This table covers 15 point defects in crystals that contain silver. It shows density of states near the Fermi level and substitution energy. These were computed with LDA, using VASP.

| crystal | crystal structure | defect | DOS within 0.4 eV of the Fermi level (states/eV per atom) | substitution energy (eV) |
|---|---|---|---|---|
| Ag2F | CdI2 type | O-doped, cell of 27 atoms | 0.117 | 1.71 |
| Cu3Ag3Sn2 | Pmm2 | Cd-doped, −0.75% biaxial strain in the (100) plane, cell of 32 atoms | 0.258 | 0.39 |
| MgAg2 | Immm | Li-doped, cell of 27 atoms | 0.266 | 0.08 |
| Ag3Sb | Pmm2 | Zn-doped, cell of 32 atoms | 0.266 | 0.08 |
| Li2AgSn | Heusler | Pb-doped, cell of 32 atoms | 0.278 | 0.27 |
| LiAg7 | Fm-3m | Mg-doped, cell of 32 atoms | 0.287 | -0.86 |
| SrAlAg2Sb | I4mm | La-doped, cell of 25 atoms | 0.289 | -0.41 |
| Ag3Bi | Cu3Au type | Pb-doped, cell of 32 atoms | 0.295 | -0.03 |
| CsAg4Se3 | P4/mmm | Br-doped, cell of 32 atoms | 0.308 | -1.27 |
| Al5Ag | P2/m | B-doped, cell of 36 atoms | 0.347 | 1.84 |
| Al6CuAg | P4/mmm | Zn-doped, cell of 32 atoms | 0.353 | 0.15 |
| YAg2 | I4/mmm | La-doped, cell of 27 atoms | 0.403 | 0.65 |
| Al4Ni2AgRu | P4/mmm | Cu-doped, cell of 32 atoms | 0.429 | -0.63 |
| AgAu2Sn | P-6m2 | Pb-doped, cell of 32 atoms | 0.456 | 0.33 |
| Ti2Ag | I4/mmm | Au-doped, cell of 27 atoms | 0.795 | -0.89 |

Knowing the density of states near the Fermi level of a crystal here does not help to guess its substitution energy.

All defects here are neutral. The energies refer to exchanging atoms with the pure elements.